Below are 9 crystals that contain selenium with their formation energy, density and volume per atom, all computed at the PET-MAD-S 1.6 level using UPET 0.3.1.

```
crystal,structure,formation energy (eV/atom),density (g/cm³),volume per atom (Å³)
Na5LiSe6,P-62m,-0.9777,3.3,25.04
Cu2ZnSnSe4,I-42m,-0.4785,5.6,23.18
NaScSe2,I4_1/amd,-1.7733,4.2,22.45
PdSbSe,P2_13,-0.4393,7.8,21.84
BeCdSeS,Pmm2,-0.8663,4.6,20.77
Mg3ZnSe2S2,I4/mmm,-1.3242,4.0,18.73
Zn8Te3Se2S3,Pm,-0.7771,5.1,23.55
Zn3Se2S,Imm2,-0.9173,4.9,21.64
Y4P2Se3,P-6m2,-1.6254,4.4,27.26
```

In this set, the density is highest for PdSbSe (7.8 g/cm³) and lowest for Na5LiSe6 (3.3 g/cm³). On the whole, entries whose formation energy is higher also show a higher density. Compare Na5LiSe6 and NaScSe2: Na5LiSe6 has the higher formation energy, -0.9777 eV/atom against -1.7733 eV/atom, yet its density of 3.3 g/cm³ is lower than the 4.2 g/cm³ found for NaScSe2.